For 8 crystals of two elements, the bulk modulus, mean nearest-neighbour distance and linear thermal expansion coefficient at 300 K were calculated with PBEsol, using VASP. The results are given in the following table.

```
crystal,bulk modulus (GPa),mean nearest-neighbour distance (Å),linear thermal expansion at 300 K (×10⁻⁶/K)
InBr (Cmcm),22.55,2.99,41.8
InI (Cmcm),21.07,3.21,40.2
BaCd (CsCl type),24.33,3.59,19.3
LaPd3 (Cu3Au type),131.24,2.93,13.2
TiPd3 (Cu3Au type),208.26,2.73,10.1
AuSb2 (Pa-3),87.34,2.77,9.5
AlH3 (R-3c),38.36,1.72,8.6
HfOs (CsCl type),245.57,2.79,5.5
```

Among these crystals the bulk modulus is highest for HfOs (245.57 GPa) and lowest for InI (21.07 GPa). The data indicate that a lower bulk modulus is usually found alongside a larger linear thermal expansion coefficient at 300 K. One departure from this concerns LaPd3 and AlH3. Although the linear thermal expansion coefficient at 300 K of LaPd3 is larger, at 13.2 ×10⁻⁶/K against 8.6 ×10⁻⁶/K, its bulk modulus is higher, at 131.24 GPa against 38.36 GPa.